The table lists the calculated band gap and lattice parameter a of 11 crystals of space group Fd-3m, obtained with rSCAN in VASP. The mean atomic mass is not computed but derived from the chemical formula.

```
crystal,band gap (eV),mean atomic mass (u),a (Å)
Zr3ZnCu2,0.0,78,11.85
TiS2,0.0,37,9.79
SnTe2,0.0,125,11.74
SnSe2,0.6,92,10.93
Zr3N4,1.0,47,9.13
Sn3N4,1.0,59,9.03
Hf3N4,1.3,84,9.01
V2Si2O7,1.5,25,9.10
SnS2,1.5,61,10.42
Sc2Si2O7,4.3,23,9.28
Al2Si2O7,4.6,20,8.97
```

- The crystals with a larger band gap mostly have a smaller lattice parameter a.
- Compared with Zr3N4, SnS2 has the larger band gap (1.5 eV against 1.0 eV), yet its lattice parameter a is larger, at 10.42 Å against 9.13 Å.
- Likewise, Sc2Si2O7 has a larger band gap than Sn3N4 (4.3 eV vs. 1.0 eV) but a larger lattice parameter a (9.28 Å vs. 9.03 Å).